Here are 6 crystals that contain carbon with their band gaps. None of these numbers were measured. They come from GLLB-SC calculations run in GPAW 26.7.0. The structures themselves were not relaxed here. That was done before, with HSE06. Unlike the other values, the mean atomic mass is fixed by the formula alone.

```
crystal           band gap (eV)  mean atomic mass (u)
HgCN2 (R-3m)               1.71                  60.2
Sc2SeC (R3m)               1.88                  45.2
ZnCN2 (R-3m)               3.64                  26.4
Ca5Mg3C16 (Fmmm)           4.08                  19.4
CaC2 (P4_2/mnm)            4.14                  21.4
MgCN2 (R-3m)               6.35                  16.1
```

Crystals with a higher mean atomic mass mostly have a smaller band gap. The rule is not strict, though. The tendency does not hold for CaC2 and Ca5Mg3C16. With 21.4 u against 19.4 u, CaC2 has the higher mean atomic mass, but with 4.14 eV against 4.08 eV, its band gap is larger.